# Density and mean nearest-neighbour distance of crystals of space group Pm that contain arsenic: calculated values

For 10 crystals of space group Pm that contain arsenic, the density and mean nearest-neighbour distance were calculated with PBE, using SIESTA, and are listed below. Unlike the other columns, the mean atomic mass comes directly from the formula.

```json
[
  {"crystal": "Al2BAsN4", "mean atomic mass (u)": 24.5, "density (g/cm³)": 4.115, "mean nearest-neighbour distance (Å)": 1.77},
  {"crystal": "Li6AsPO8", "mean atomic mass (u)": 17.2, "density (g/cm³)": 2.697, "mean nearest-neighbour distance (Å)": 1.78},
  {"crystal": "AlGaIn2As3P", "mean atomic mass (u)": 72.8, "density (g/cm³)": 4.624, "mean nearest-neighbour distance (Å)": 2.50},
  {"crystal": "In8Sb3As5", "mean atomic mass (u)": 103.7, "density (g/cm³)": 5.308, "mean nearest-neighbour distance (Å)": 2.72},
  {"crystal": "Al2Ga6Sb2AsP5", "mean atomic mass (u)": 59.1, "density (g/cm³)": 4.120, "mean nearest-neighbour distance (Å)": 2.45},
  {"crystal": "AlIn3Sb2As2", "mean atomic mass (u)": 95.6, "density (g/cm³)": 5.031, "mean nearest-neighbour distance (Å)": 2.64},
  {"crystal": "AlIn3As2P2", "mean atomic mass (u)": 72.9, "density (g/cm³)": 4.553, "mean nearest-neighbour distance (Å)": 2.52},
  {"crystal": "Al3GaAs3P", "mean atomic mass (u)": 50.8, "density (g/cm³)": 3.628, "mean nearest-neighbour distance (Å)": 2.45},
  {"crystal": "Ga3InAs4", "mean atomic mass (u)": 78.0, "density (g/cm³)": 5.028, "mean nearest-neighbour distance (Å)": 2.53},
  {"crystal": "In4Sb2AsP", "mean atomic mass (u)": 101.1, "density (g/cm³)": 5.197, "mean nearest-neighbour distance (Å)": 2.69}
]
```

The density is highest for In8Sb3As5, at 5.308 g/cm³, and lowest for Li6AsPO8, at 2.697 g/cm³. The mean atomic mass and the density tend to rise together: where the mean atomic mass is higher, the density is mostly higher as well. Compared with AlGaIn2As3P, AlIn3As2P2 has a higher mean atomic mass (72.9 u against 72.8 u) but a density that is lower (4.553 g/cm³ against 4.624 g/cm³). This pair runs against the tendency. The density follows from two quantities: mean atomic mass in u and volume per atom in Å³. Their ratio, times 1.6605, is the density in g/cm³. Averaged over the 6 crystals that contain indium, the density is 4.957 g/cm³. For the remaining crystals it is 3.640 g/cm³.